Below are the effective electron mass, mean nearest-neighbour distance and band gap for 10 sheets that contain platinum. I obtained every value from r2SCAN calculations run in VASP.

| crystal | electron mass (mₑ) | mean nearest-neighbour distance (Å) | band gap (eV) |
|---|---|---|---|
| ZrPt2Se2S4 | 0.850 | 2.435 | 1.40 |
| Pt3Se2S4 | 0.375 | 2.417 | 1.89 |
| PdPtTeSe2S | 1.002 | 2.377 | 1.53 |
| PtO2 | 1.445 | 2.036 | 2.01 |
| PtTe2 | 0.383 | 2.690 | 0.84 |
| PdPtTe2Se2 | 0.735 | 2.500 | 1.47 |
| HfPtSe3S | 0.442 | 2.515 | 0.78 |
| PtTeSe | 0.905 | 2.595 | 1.16 |
| ZrPtSe3S | 0.519 | 2.522 | 0.78 |
| Zr2PtSe2S4 | 0.837 | 2.479 | 1.41 |

Broadly, a crystal with a larger mean nearest-neighbour distance has a smaller band gap in these results. The trend fails for PdPtTe2Se2 and ZrPt2Se2S4. PdPtTe2Se2 leads in mean nearest-neighbour distance, 2.500 Å to 2.435 Å, and yet its band gap of 1.47 eV is larger than the 1.40 eV of ZrPt2Se2S4.